### Band gap, electron affinity and ionisation energy across films with (100) faces that contain oxygen

Below, 9 films with (100) faces that contain oxygen are compared by their band gap, electron affinity and ionisation energy. Every entry is a calculated result, obtained with HSE06@PBE in GPAW 26.7.0. Structural relaxation preceded these calculations and was done with PBEsol.

```
crystal	crystal structure	film	band gap (eV)	electron affinity (eV)	ionisation energy (eV)
RbTlO(100)	P4/nmm	5.1 Å	2.0	2.330	4.294
CsRbO2(100)	Imm2	6.3 Å	2.1	1.095	3.244
In2O3(100)	Pbcn	15.9 Å	2.2	4.674	6.914
NbNO(100)	I4_1md	7.8 Å	2.9	4.255	7.169
BaSrO4(100)	Pmn2_1	7.6 Å	3.9	0.799	4.714
SiO2(100)	Pna2_1	10.2 Å	4.2	4.001	8.242
ZrO2(100)	P4_2/nmc	5.4 Å	4.4	1.454	5.881
Li2GeO3(100)	Cmc2_1	14.4 Å	5.6	2.020	7.582
Al2O3(100)	C2/m	5.8 Å	6.0	2.337	8.374
```

In general, the band gap rises with the ionisation energy, though not in every case. The tendency does not hold for In2O3(100) and BaSrO4(100). Of the two, In2O3(100) has the higher ionisation energy, at 6.914 eV compared with 4.714 eV. Its band gap, however, is smaller: 2.2 eV compared with 3.9 eV.